For 6 scandium-doped crystals, the table gives the change in volume per atom, density of states near the Fermi level, substitution energy and distance to the site's neighbours as calculated with r2SCAN+rVV10 in the unnamed plane-wave code.

| crystal | crystal structure | defect | change in volume (%) | DOS within 0.4 eV of the Fermi level (states/eV per atom) | substitution energy (eV) | mean distance to neighbours (Å) |
|---|---|---|---|---|---|---|
| AlNi | CsCl type | Sc-doped, cell of 32 atoms | 3.9 | 0.48 | 2.4 | 2.67 |
| TaV2 | cubic Laves | Sc-doped, cell of 24 atoms | 1.2 | 1.47 | 1.7 | 3.02 |
| ZrTa2C3 | P-3m1 | Sc-doped, cell of 24 atoms | -0.5 | 0.26 | -0.1 | 2.32 |
| Zr2TiWTe8 | P-1 | Sc-doped, cell of 36 atoms | 0.3 | 0.49 | -0.4 | 2.86 |
| In2Te3 | R-3m | Sc-doped, cell of 35 atoms | 0.6 | 0.30 | -2.3 | 2.95 |
| Ge2Sb2Te5 | P-3m1 | Sc-doped, cell of 36 atoms | -0.1 | 0.21 | -3.2 | 2.95 |

No crystal in the table exceeds the change in volume per atom of Sc-doped AlNi (3.9 %), and none falls below that of Sc-doped ZrTa2C3 (-0.5 %). A larger change in volume per atom mostly goes with a higher density of states near the Fermi level. An exception is Sc-doped AlNi: its change in volume per atom is larger than that of Sc-doped TaV2 (3.9 % against 1.2 %), yet its density of states near the Fermi level is lower (0.48 states/eV per atom against 1.47 states/eV per atom). All defects are taken as neutral, with energies for atoms exchanged with the pure elements.